Calculated band gap and electron affinity of sheets that contain bromine

For 8 sheets that contain bromine, the band gap and electron affinity were calculated with r2SCAN+rVV10, using VASP, and are collected in the table. The crystal structures had been relaxed beforehand with PBE+D3(BJ).

| crystal | form | band gap (eV) | electron affinity (eV) |
|---|---|---|---|
| YBr3 | 3 layers | 4.231 | 3.5 |
| HfBrN | 3 layers | 2.172 | 4.2 |
| NbIBrO | 2 layers | 1.118 | 4.5 |
| InBrO | single layer | 2.922 | 4.6 |
| ZrBrN | turned 180°, Br over N | 1.825 | 4.7 |
| CdHgBr4 | single layer | 2.589 | 4.8 |
| TiBr3 | single layer | 0.492 | 5.0 |
| TiBrN | 2 layers | 0.874 | 5.7 |

In general, the electron affinity is smaller where the band gap is larger. One exception is given by CdHgBr4 and NbIBrO, with values of band gap of 2.589 eV and 1.118 eV and values of electron affinity of 4.8 eV and 4.5 eV. Here the crystal with the larger band gap, CdHgBr4, has the larger electron affinity. TiBrN shows the largest electron affinity of the table and YBr3 the smallest.